# Summary of minimum direct gaps for crystals with the zinc-blende structure

For 9 crystals with the zinc-blende structure, the minimum direct gaps were calculated with PBE, using PySCF, and are summarised in the table. All calculations were performed on structures relaxed with PBEsol. The column of mean atomic mass is derived from the chemical formula alone.

| crystal | minimum direct gap (eV) | mean atomic mass (u) |
|---|---|---|
| BP | 3.453 | 21 |
| BAs | 3.338 | 43 |
| BSb | 3.040 | 66 |
| ZnS | 2.184 | 49 |
| SnC | 1.777 | 65 |
| AlSb | 1.558 | 74 |
| SiSn | 0.878 | 73 |
| InP | 0.657 | 73 |
| RuGe | 0.513 | 87 |

On the whole, the mean atomic mass is lower where the minimum direct gap is larger, although the tendency is not strict. One departure from this is found for AlSb compared with InP. The minimum direct gap is larger for AlSb (1.558 eV against 0.657 eV), but the mean atomic mass is higher (74 u against 73 u). A steady decrease of the minimum direct gap is seen when one element is replaced by the next in its group: BP 3.453 eV, BAs 3.338 eV, BSb 3.040 eV.